We compute the electron affinity and surface energy of 11 films that contain aluminium with r2SCAN, using GPAW, and collect the results in the table.

```
crystal          crystal structure    film  electron affinity (eV)  surface energy (J/m²)
Al2O3(11-20)                   R3m   9.1 Å                   2.817                    1.7
Al2InP3(11-20)                P3m1   8.0 Å                   4.070                    0.9
AlGa2As3(11-20)               P3m1  10.0 Å                   4.234                    0.8
AlIn2SbP2(010)                Imm2   6.4 Å                   4.716                    0.7
AlGaInAs3(010)                Imm2  10.3 Å                   4.155                    0.7
Al3SbAs2(11-20)               P3m1   8.3 Å                   4.123                    0.7
Al2SbAs(11-20)                P3m1   8.4 Å                   3.726                    0.6
Al2InSb3(100)                 Imm2   8.9 Å                   3.942                    0.6
AlInSbP(11-20)                P3m1   8.5 Å                   3.760                    0.6
AlP(11-20)               NiAs type   7.2 Å                   5.881                    0.5
Al2GaBi3(010)                 Imm2  13.5 Å                   4.075                    0.5
```

The electron affinity does not follow the surface energy in any clear way here.